Band gap and refractive index of crystals of three elements

Here we look at 11 crystals of three elements. For each one, the band gap and refractive index were calculated with PBEsol, using Quantum ESPRESSO 7.5.

```
crystal,band gap (eV),long-wavelength refractive index
NbCoSn (half-Heusler),1.0,4.888
K2TiCl6 (Fm-3m),2.0,1.889
Na3PS4 (I-43m),2.1,2.091
Si2SnO6 (C2/c),3.2,1.766
CsSrBr3 (cubic perovskite),4.2,1.699
NaLiBr2 (P4/mmm),4.4,1.785
RbNaF2 (P4/mmm),4.8,1.428
NaBH4 (P4_2/nmc),6.0,1.634
Si2CO6 (C2),6.2,1.673
Ca3MgF8 (Pm-3m),6.4,1.515
Rb2SiF6 (Fm-3m),7.2,1.396
```

Of the crystals in the table, NbCoSn has the highest refractive index, at 4.888, and Rb2SiF6 has the lowest, at 1.396. As a rule, crystals with a larger band gap have a lower refractive index, though there are exceptions. Compare Si2CO6 with RbNaF2. Although Si2CO6 has the larger band gap of the two (6.2 eV and 4.8 eV), its refractive index of 1.673 is higher than the 1.428 of RbNaF2.